We calculate the minimum direct gap, density and formation energy of 17 crystals of space group C2/m with r2SCAN in the unnamed code and collect the values in the table below.

```
crystal     minimum direct gap (eV)  density (g/cm³)  formation energy (eV/atom)
Mg5SeS4                        3.22              3.0                       -1.64
YScN2                          1.05              5.1                       -2.02
Y3Sc2GaN6                      0.91              5.5                       -1.63
Tl2BiSbTe4                     0.47              7.4                       -0.30
Ca5SeS4                        3.13              2.9                       -2.44
Sc2AlIn2N5                     2.04              6.1                       -1.03
Sr4AlSbO8                      3.72              5.5                       -2.86
SnPb3S4                        0.34              6.9                       -0.62
ZrHfO4                         4.93              6.5                       -3.73
SrCaCd4As4                     0.70              5.8                       -0.77
Sr4TaRhO8                      1.31              6.4                       -2.83
MgSiO3                         5.80              3.3                       -3.03
ZrSiGe2O8                      3.02              5.6                       -2.46
Hf2N2O                         2.66             11.2                       -2.40
Mg2V2O7                        3.06              3.3                       -2.77
Y6AlGaN8                       1.22              5.8                       -1.55
Sc2Ge2O7                       5.17              4.2                       -2.77
```

The table shows a tendency for the formation energy to decrease as the minimum direct gap increases. Mg5SeS4 and Sr4TaRhO8 go against this tendency: Mg5SeS4 has the larger minimum direct gap (3.22 eV against 1.31 eV), yet its formation energy is higher (-1.64 eV/atom against -2.83 eV/atom). Likewise, Sc2AlIn2N5 shows a larger minimum direct gap than YScN2 (2.04 eV versus 1.05 eV) and still has a formation energy (-1.03 eV/atom) that is higher than that of YScN2 (-2.02 eV/atom). Tl2BiSbTe4 has the highest formation energy in the table, -0.30 eV/atom, and ZrHfO4 the lowest, -3.73 eV/atom.